## Point defects in crystals that contain antimony: calculated distance to the site's neighbours, gap between filled and empty levels and maximum atomic spin moment

The distance to the site's neighbours, gap between filled and empty levels and maximum atomic spin moment of 6 point defects in crystals that contain antimony have been calculated with r2SCAN, using VASP. The results are collected in the following table.

| crystal | crystal structure | defect | mean distance to neighbours (Å) | gap between filled and empty levels (eV) | max. spin moment of an atom (μB) |
|---|---|---|---|---|---|
| Li3SbTe4 | P-43m | P-doped, cell of 32 atoms | 2.604 | 0.0 | 0.29 |
| InSb | Cmc2_1 | 25% Ti, +3.6% biaxial strain in the (11-20) plane | 2.821 | 0.0 | 1.06 |
| Li2TaSbO6 | R3 | Mo-doped, cell of 40 atoms | 1.969 | 0.0 | 0.80 |
| Sb2Se3 | – | 16.7% I, sheet | 3.426 | 0.4 | 0.32 |
| BiSb3Br4O4 | – | Sn-doped, sheet, cell of 24 atoms | 2.219 | 0.5 | 0.36 |
| TiNbSbO6 | P-1 | 4.17% N | 2.078 | 1.4 | 0.57 |

A mean gap between filled and empty levels of 0.6 eV is found for the 3 crystals that contain oxygen, compared with 0.1 eV for the rest. No clear relation between the distance to the site's neighbours and the gap between filled and empty levels is seen in this table.